**Crystals that contain aluminium: volumes per atom**

Calculated values of volumes per atom are tabulated for 16 crystals that contain aluminium. The method is PBEsol and the program SIESTA. The mean atomic mass is not a calculated result. It follows from the formula.

<table>
<tr><th>crystal</th><th>structure</th><th>mean atomic mass (u)</th><th>volume per atom (Å³)</th></tr>
<tr><td>Al2B3P4N</td><td>Cm</td><td>22.4</td><td>15.59</td></tr>
<tr><td>MgAlGaO4</td><td>Cm</td><td>26.4</td><td>9.99</td></tr>
<tr><td>Al3GaP4</td><td>Pm</td><td>34.3</td><td>20.59</td></tr>
<tr><td>LuMgAlO4</td><td>I4mm</td><td>41.5</td><td>10.80</td></tr>
<tr><td>AlAgO2</td><td>R3m</td><td>41.7</td><td>12.37</td></tr>
<tr><td>Al5NiCu4</td><td>C2/m</td><td>44.8</td><td>13.40</td></tr>
<tr><td>Ba2AlSbO6</td><td>P4/mmm</td><td>51.9</td><td>13.01</td></tr>
<tr><td>TaAlS4</td><td>Cmmm</td><td>56.0</td><td>19.33</td></tr>
<tr><td>AlGa2InAsP3</td><td>Ima2</td><td>56.1</td><td>22.49</td></tr>
<tr><td>Al7GaAg4</td><td>R3m</td><td>57.5</td><td>18.71</td></tr>
<tr><td>AlIn3P2N2</td><td>Cmm2</td><td>57.7</td><td>18.79</td></tr>
<tr><td>Al2In2As3P</td><td>R3m</td><td>67.4</td><td>25.17</td></tr>
<tr><td>Al3GaSb2As2</td><td>P3m1</td><td>68.0</td><td>26.32</td></tr>
<tr><td>La3AlO</td><td>Pm-3m</td><td>91.9</td><td>24.92</td></tr>
<tr><td>LiAlPbBi2</td><td>Pmmm</td><td>131.8</td><td>31.44</td></tr>
<tr><td>AlHgBiTe4</td><td>I-4</td><td>135.3</td><td>33.58</td></tr>
</table>

Crystals with a larger volume per atom mostly have a higher mean atomic mass as well. Al3GaP4 and Ba2AlSbO6 go against this: Al3GaP4 has the larger volume per atom (20.59 Å³ against 13.01 Å³), yet its mean atomic mass is lower (34.3 u against 51.9 u).